The table lists the minimum direct gap, effective electron mass and mean nearest-neighbour distance of 7 crystals of space group Pmn2_1 that contain oxygen, calculated with PBE in VASP 6.6.1.

| crystal | minimum direct gap (eV) | electron mass (mₑ) | mean nearest-neighbour distance (Å) |
|---|---|---|---|
| Sc2ZrPbO6 | 3.058 | 4.9 | 2.13 |
| Sc2TiPbO6 | 2.314 | 2.2 | 2.05 |
| Li3TaO4 | 5.415 | 0.7 | 1.91 |
| TiGeO4 | 1.556 | 0.6 | 1.92 |
| Sc2HfPbO6 | 3.146 | 2.8 | 2.13 |
| TiCO4 | 0.722 | 1.6 | 1.51 |
| CdSO4 | 3.222 | 0.4 | 1.62 |

A larger effective electron mass is, as a rule, accompanied by a larger mean nearest-neighbour distance. TiCO4 and TiGeO4 go against this tendency. The effective electron mass of TiCO4 is larger (1.6 mₑ against 0.6 mₑ), yet its mean nearest-neighbour distance is smaller: 1.51 Å against 1.92 Å.